The table below lists the electron affinity and ionisation energy of 8 single layers. All values were calculated with PBEsol in GPAW 26.7.0. The calculations start from structures that were relaxed earlier with rev-vdW-DF2.

\begin{tabular}{lrr}
\hline
crystal & electron affinity (eV) & ionisation energy (eV) \\
\hline
CoCl2 & 5.700 & 5.75 \\
MnGeCl6 & 5.438 & 6.19 \\
BP & 4.308 & 5.17 \\
PbBr2 & 4.006 & 6.77 \\
MoTe2 & 3.818 & 4.94 \\
GeSe & 3.537 & 4.63 \\
Sn2SeS & 3.508 & 4.43 \\
CdPb3O4 & 2.489 & 3.98 \\
\hline
\end{tabular}

At 5.700 eV, the electron affinity of CoCl2 is the largest in this set, while CdPb3O4 has the smallest electron affinity, 2.489 eV. Across most of the table, the crystals with a higher ionisation energy are also the ones with a larger electron affinity. This does not hold for PbBr2 and CoCl2. Although PbBr2 has the higher ionisation energy of the two (6.77 eV against 5.75 eV), its electron affinity is smaller, at 4.006 eV against 5.700 eV.